For 15 crystals that contain iron, maximum atomic spin moments were calculated with revPBE using FLEUR. The results are given below. The crystal structures were relaxed with PBE beforehand. The mean atomic mass follows directly from the composition and is not a calculation result.

| crystal | structure | max. spin moment of an atom (μB) | mean atomic mass (u) |
|---|---|---|---|
| La2FeBiO6 | R-3 | 3.94 | 63.86 |
| MnFePt6 | P4/mmm | 3.81 | 160.16 |
| FeNiO2 | P3m1 | 3.67 | 36.63 |
| FeCoF4 | Cmmm | 3.63 | 31.80 |
| FeO | R-3m | 3.42 | 35.92 |
| FeNiPdPt | Pmmm | 3.22 | 104.01 |
| Fe2Ni3Pt3 | Cmmm | 3.17 | 109.13 |
| Fe2CoNi2Pd2Pt | Pmmm | 3.16 | 86.99 |
| FeNiPt2 | Pmmm | 3.11 | 126.17 |
| MnFeCoNi5 | P4/mmm | 2.99 | 57.90 |
| FeCoNiPd | Pmmm | 2.96 | 69.97 |
| MnFe3CoNi3 | P-4m2 | 2.83 | 57.19 |
| Fe2CoNi | Cmmm | 2.67 | 57.33 |
| MnFe5CoNi | P4/mmm | 2.63 | 56.47 |
| AlInFe2Cu2 | P-6m2 | 2.44 | 63.43 |

In this table, mean atomic mass and maximum atomic spin moment appear unrelated. With almost equal mean atomic mass values, 63.86 u for La2FeBiO6 and 63.43 u for AlInFe2Cu2, the two differ clearly in maximum atomic spin moment: 3.94 μB against 2.44 μB. These calculations do not show whether all of these crystals can be made. Some of them exist only on paper.